### Calculated density of states near the Fermi level and substitution energy for point defects in crystals that contain silicon

We calculated density of states near the Fermi level and substitution energy for 10 point defects in crystals that contain silicon with LDA, using GPAW 26.7.0, and put the results in the table below.

| crystal | crystal structure | defect | DOS within 0.4 eV of the Fermi level (states/eV per atom) | substitution energy (eV) |
|---|---|---|---|---|
| ZrTiW2Si4 | Pmm2 | Bi-doped, cell of 32 atoms | 0.59 | 2.0 |
| HfTi3Si8 | C222 | Mg-doped, cell of 24 atoms | 0.35 | 2.7 |
| WMoSi3Ge | P4mm | Pb-doped, cell of 24 atoms | 0.33 | 7.3 |
| NiSi2 | fluorite | Au-doped, cell of 24 atoms | 0.32 | 2.6 |
| WSiGe | Cmmm | As-doped, cell of 36 atoms | 0.22 | 0.9 |
| CoNiSi4 | R-3m | Sn-doped, cell of 24 atoms | 0.20 | 1.7 |
| Si3Ge2C | I-4m2 | P-doped, cell of 30 atoms | 0.16 | -2.3 |
| Si6Ge5C | Cm | Ga-doped, cell of 36 atoms | 0.12 | 0.1 |
| Si5Sn3 | R3m | As-doped, +1.6% biaxial strain in the (0001) plane, cell of 32 atoms | 0.11 | 0.1 |
| Si2GeSn | P3m1 | C-doped, cell of 32 atoms | 0.09 | 1.5 |

Roughly speaking, crystals with a higher density of states near the Fermi level tend to have a higher substitution energy too. One exception is P-doped Si3Ge2C against C-doped Si2GeSn: P-doped Si3Ge2C has the higher density of states near the Fermi level (0.16 states/eV per atom versus 0.09 states/eV per atom), but its substitution energy is lower, -2.3 eV versus 1.5 eV. Likewise, for Bi-doped ZrTiW2Si4 and Pb-doped WMoSi3Ge the density of states near the Fermi level is higher for Bi-doped ZrTiW2Si4 (0.59 states/eV per atom vs. 0.33 states/eV per atom), while the substitution energy of Bi-doped ZrTiW2Si4 is lower, 2.0 eV against 7.3 eV.

We treat the defects as neutral, with energies for atoms exchanged with the pure elements.